Below are 11 single layers. For each, density of states near the Fermi level and energy above the bulk were computed with r2SCAN+rVV10 in the unnamed plane-wave code.

```
crystal,DOS within 0.2 eV of the Fermi level (states/eV per atom),energy above the bulk (J/m²)
MnGeTe3,0.504,0.34
ReWTeS3,0.421,0.37
TaWS4,0.350,0.38
TaSn2SeS5,0.204,0.26
Hf3SnSe8,0.076,0.28
TaSnSe4,0.400,0.31
TaFeSe4,0.238,0.34
ScNb2InSe4S4,0.133,0.32
TaMoSe4,0.516,0.40
Ge2Te3,0.465,0.35
TiNbSe,0.573,0.51
```

Where the energy above the bulk is higher, the density of states near the Fermi level is mostly higher too. Exceptions exist. Take TaWS4: its energy above the bulk, 0.38 J/m², is higher than that of MnGeTe3, 0.34 J/m². Yet its density of states near the Fermi level, 0.350 states/eV per atom, is lower than that of MnGeTe3, 0.504 states/eV per atom.

Compare also TaFeSe4 and TaSnSe4. TaFeSe4 has the higher energy above the bulk: 0.34 J/m², while TaSnSe4 has 0.31 J/m². Its density of states near the Fermi level is nevertheless lower: 0.238 states/eV per atom, while TaSnSe4 has 0.400 states/eV per atom. The 3 crystals that contain tin have a mean energy above the bulk of 0.28 J/m². The others average 0.38 J/m². The energy above the bulk ranges from 0.26 J/m² for TaSn2SeS5 to 0.51 J/m² for TiNbSe.